Here, 11 crystals that contain cobalt are listed with their elastic constant C13, minimum optical phonon frequency, Poisson's ratio and mean nearest-neighbour distance. Each value was computed with PET-OMat-S in UPET.

```
crystal     structure  C13 (GPa)  min. optical phonon at Γ (cm⁻¹)  Poisson's ratio  mean nearest-neighbour distance (Å)
FeCo2Ni          P3m1       71.0                            81.50             0.30                                 2.47
FeCo3Pt2         P3m1      122.6                            17.21             0.35                                 2.53
Ta3Co7W3          R3m      144.3                            66.39             0.30                                 2.51
TiCoAg2          P4mm       93.7                            91.62             0.35                                 2.64
InCo3O6            R3      131.4                           156.51             0.28                                 1.93
TaAlCoNi         P4mm      144.2                           134.42             0.30                                 2.52
Co3GeSnS2        R-3m       64.7                           −83.32             0.25                                 2.30
Co2Rh       CdI2 type       92.8                           108.72             0.27                                 2.50
MnFe2CoNi8       P4mm      133.1                           111.80             0.27                                 2.49
CoAg          WC type       69.2                            84.42             0.34                                 2.71
CoCu2           P-3m1       86.1                           101.34             0.32                                 2.51
```

CoAg has a mean nearest-neighbour distance of 2.71 Å. This is the largest mean nearest-neighbour distance in the table. InCo3O6 has the smallest mean nearest-neighbour distance, at 1.93 Å. The Poisson's ratio and the mean nearest-neighbour distance seem to rise together. There may be exceptions to this. Comparing FeCo2Ni and Co2Rh shows an exception. The Poisson's ratio is higher for FeCo2Ni (0.30) than for Co2Rh (0.27). The mean nearest-neighbour distance, however, is smaller for FeCo2Ni (2.47 Å) than for Co2Rh (2.50 Å). In the table, a negative frequency stands for an imaginary frequency. An imaginary frequency means that the structure is not stable in this form.